**Crystals that contain strontium compared by effective electron mass and band gap**

Take 7 crystals that contain strontium. Their effective electron mass and band gap, as listed below, were obtained from revTPSS calculations in VASP. The structures were relaxed beforehand. That was done with PBE.

```
crystal	structure	electron mass (mₑ)	band gap (eV)
BaSrTi2O6	Pm	0.74	2.229
Sr4TeSe3	Pm-3m	0.37	2.139
BaSrHf2O6	P4/mmm	0.47	3.649
SrTiO3	P4mm	0.60	1.935
Sr3Zr2HfO9	P-3m1	0.50	3.498
Ba2Sr2TeSe3	P4/mmm	0.39	2.011
BaSrF4	R-3m	0.50	6.836
```

Put the band gap next to the effective electron mass. No clear pattern shows up in this set.

We should keep in mind that not all of these crystals may be makeable. Calculations of this kind cannot show that. Some exist only on paper.